Table of change in volume per atom and distance to the site's neighbours for point defects in crystals that contain silicon

Calculations with SevenNet-0 in SevenNet 0.13.0 gave the change in volume per atom and distance to the site's neighbours shown below for 17 point defects in crystals that contain silicon.

```json
[
  {"crystal": "CoNi3Si8", "crystal structure": "Pm-3m", "defect": "Fe-doped, cell of 48 atoms", "change in volume (%)": -0.28, "mean distance to neighbours (Å)": 2.320},
  {"crystal": "RuSi", "crystal structure": "CsCl type", "defect": "Ga-doped, cell of 32 atoms", "change in volume (%)": 0.49, "mean distance to neighbours (Å)": 2.607},
  {"crystal": "SiSn5C6", "crystal structure": "P31m", "defect": "P-doped, cell of 36 atoms", "change in volume (%)": 1.79, "mean distance to neighbours (Å)": 2.428},
  {"crystal": "Si4SnC5", "crystal structure": "P3m1", "defect": "P-doped, cell of 30 atoms", "change in volume (%)": 3.56, "mean distance to neighbours (Å)": 2.249},
  {"crystal": "Si3GeSn2", "crystal structure": "Imm2", "defect": "P-doped, cell of 30 atoms", "change in volume (%)": 0.26, "mean distance to neighbours (Å)": 2.595},
  {"crystal": "ZnSiN2", "crystal structure": "I-42d", "defect": "Cu-doped, cell of 40 atoms", "change in volume (%)": -0.34, "mean distance to neighbours (Å)": 2.068},
  {"crystal": "BaPdSiGe2", "crystal structure": "I4mm", "defect": "As-doped, cell of 25 atoms", "change in volume (%)": -0.01, "mean distance to neighbours (Å)": 2.658},
  {"crystal": "VCoNiSi3", "crystal structure": "R3m", "defect": "Mn-doped, cell of 24 atoms", "change in volume (%)": -0.17, "mean distance to neighbours (Å)": 2.447},
  {"crystal": "Ni2SiO4", "crystal structure": "spinel", "defect": "F-doped, cell of 28 atoms", "change in volume (%)": 1.70, "mean distance to neighbours (Å)": 1.700},
  {"crystal": "LaRu2Si2", "crystal structure": "I4/mmm", "defect": "Sb-doped, cell of 25 atoms", "change in volume (%)": 2.94, "mean distance to neighbours (Å)": 2.625},
  {"crystal": "Si4GeSnC4", "crystal structure": "I-4", "defect": "Pb-doped, cell of 40 atoms", "change in volume (%)": 1.87, "mean distance to neighbours (Å)": 2.614},
  {"crystal": "SiGe2Sn3N8", "crystal structure": "Pm", "defect": "11.1% V", "change in volume (%)": -1.57, "mean distance to neighbours (Å)": 1.839},
  {"crystal": "MoSiGe", "crystal structure": "I4mm", "defect": "Mn-doped, cell of 27 atoms", "change in volume (%)": -0.93, "mean distance to neighbours (Å)": 2.611},
  {"crystal": "PtSi", "crystal structure": "Pnma", "defect": "Ir-doped, cell of 32 atoms", "change in volume (%)": -0.31, "mean distance to neighbours (Å)": 2.666},
  {"crystal": "Si5Ge4Sn3", "crystal structure": "P3m1", "defect": "Ga-doped, cell of 36 atoms", "change in volume (%)": 0.09, "mean distance to neighbours (Å)": 2.476},
  {"crystal": "Ta2Si", "crystal structure": "I4/mcm", "defect": "Ni-doped, cell of 24 atoms", "change in volume (%)": -0.44, "mean distance to neighbours (Å)": 2.599},
  {"crystal": "Si7C5", "crystal structure": "P3m1", "defect": "5% H", "change in volume (%)": 1.56, "mean distance to neighbours (Å)": 1.100}
]
```

In this table, the change in volume per atom and the distance to the site's neighbours show no clear relation. Mean change in volume per atom: 2.20 % for the 4 crystals that contain carbon, 0.11 % for the rest.